## Computed maximum atomic spin moments for crystals of two elements

Using RPBE in VASP 6.6.1, we calculated the maximum atomic spin moments of 11 crystals of two elements, and the results are listed below. The geometries come from an earlier relaxation with PBEsol. The column for mean atomic mass is taken from the formula of each crystal, not from the calculations.

| crystal | max. spin moment of an atom (μB) | mean atomic mass (u) |
|---|---|---|
| CoPd (R-3m) | 1.9 | 82.68 |
| HfFe2 (cubic Laves) | 1.8 | 96.73 |
| ZrFe2 (cubic Laves) | 1.8 | 67.64 |
| LuFe2 (cubic Laves) | 1.7 | 95.55 |
| ScFe2 (cubic Laves) | 1.6 | 52.22 |
| MnP (Pnma) | 1.4 | 42.96 |
| CoRu (CsCl type) | 1.4 | 80.00 |
| Mg2Co (P6_222) | 1.2 | 35.85 |
| V2O3 (R-3c) | 1.1 | 29.98 |
| CrB2 (P6/mmm) | 1.0 | 24.54 |
| Ti2O3 (R3m) | 0.7 | 28.75 |

Crystals with a larger maximum atomic spin moment tend to have a higher mean atomic mass as well, though there are exceptions. Counterexample: CoPd, maximum atomic spin moment 1.9 μB, mean atomic mass 82.68 u, against HfFe2, maximum atomic spin moment 1.8 μB, mean atomic mass 96.73 u. The maximum atomic spin moment is larger for CoPd, the mean atomic mass lower. Of all entries, CoPd has the largest maximum atomic spin moment at 1.9 μB, and Ti2O3 has the smallest maximum atomic spin moment at 0.7 μB.